Computed maximum zone-centre phonon frequency without LO shift and minimum optical phonon frequency of crystals of space group Cm

Here you will find calculated values of the maximum zone-centre phonon frequency without LO shift and minimum optical phonon frequency for 11 crystals of space group Cm. The calculations were done with PET-OMat-S in UPET.

```
crystal     max. phonon at Γ, no LO shift (cm⁻¹)  min. optical phonon at Γ (cm⁻¹)
V4AlPd2Bi                                 302.48                               78
Nb3Te5Se                                  264.48                               68
Ga3SbTe5Se                                206.88                              −33
In4Cu5Sn                                  194.34                               32
Ga4SbP3                                   356.03                               54
KSrAl2Au2                                 252.69                               46
NiCuRu2                                   271.31                              120
Ga2In2AsP3                                336.19                               47
Bi3As                                     148.95                               49
InB2PN2                                  1442.23                              −53
MgVSbO6                                   907.36                               73
```

The minimum optical phonon frequency ranges from −53 cm⁻¹ for InB2PN2 to 120 cm⁻¹ for NiCuRu2. There is no clear connection between the minimum optical phonon frequency and the maximum zone-centre phonon frequency without LO shift among these crystals. Among the crystals, 3 contain indium. Their mean minimum optical phonon frequency is 9 cm⁻¹, compared with 57 cm⁻¹ for the others.

Some entries in the phonon frequency column are negative. These stand for imaginary frequencies, and they show that the structure, as given, is not stable. Whether each of these crystals can be made is not something these calculations can show. Some exist only on paper.